I've put the effective electron mass and band gap of 12 crystals that contain scandium into the table below. The figures come from LDA calculations run in CP2K 2026.2. The crystal structures themselves come from an earlier relaxation with r2SCAN. Just to be clear, the mean atomic masses are not computed results but are simply derived from the formulae.

```
crystal,mean atomic mass (u),electron mass (mₑ),band gap (eV)
ScGa5N6 (P3m1),39.80,0.2,2.0
YSc2GaN4 (Cmmm),38.07,0.2,0.4
Sc2AlIn3N6 (C2/m),45.45,0.2,1.9
YScInN3 (Cm),48.45,0.4,0.9
ScInO3 (R3c),41.55,0.4,2.7
Mg4ScAlO7 (P6_3/mmc),21.63,0.4,3.3
ScGaO3 (Cm),32.54,0.4,2.7
Y2Sc3Al3N8 (Cm),31.61,0.4,0.8
ScSbO3 (R3m),42.94,0.6,3.2
ScAl5N6 (P3m1),21.99,1.0,2.9
ScOF (P2_1/c),26.65,2.4,4.4
NaScF4 (P-6),23.99,8.0,5.9
```

Broadly, the larger the effective electron mass, the larger the band gap, though the rule is not strict. Y2Sc3Al3N8 goes against this: its effective electron mass is larger than that of ScGa5N6 (0.4 mₑ against 0.2 mₑ), yet its band gap is smaller (0.8 eV against 2.0 eV).

Split the table into the 3 crystals that contain yttrium and the rest, and the mean band gap is 0.7 eV in the first group and 3.2 eV in the second. Of all the crystals here, NaScF4 has the largest band gap (5.9 eV) and YSc2GaN4 the smallest (0.4 eV).

Band gaps calculated with LDA are usually smaller than measured ones.